## Elemental crystals and their calculated elastic constant C12, Debye temperature and elastic constant C11

For this part of the work we calculated the elastic constant C12, Debye temperature and elastic constant C11 of 10 elemental crystals, using LDA as implemented in VASP 6.6.1, and the results are collected in the table below.

```
crystal,structure,C12 (GPa),elastic Debye temperature (K),C11 (GPa)
C,I4/mmm,194,2040.7,980.49
Fe,fcc,263,704.8,507.20
Co,hcp,210,565.9,459.36
Sc,fcc,49,340.2,79.90
V,bcc,159,280.1,313.48
S,P3_221,9,253.2,20.28
Se,P3_221,15,245.0,52.43
Se,P3_121,15,243.7,52.19
Y,hcp,23,242.4,75.29
Sn,diamond,35,206.2,67.17
```

Among these crystals, C has the highest elastic constant C11, at 980.49 GPa, while S has the lowest, at 20.28 GPa. There is a general tendency for the elastic constant C12 to be higher where the elastic constant C11 is higher, even if not every crystal follows it. This tendency does not hold everywhere. C has a higher elastic constant C11 than Fe (980.49 GPa against 507.20 GPa), yet its elastic constant C12 of 194 GPa is lower than the 263 GPa of Fe.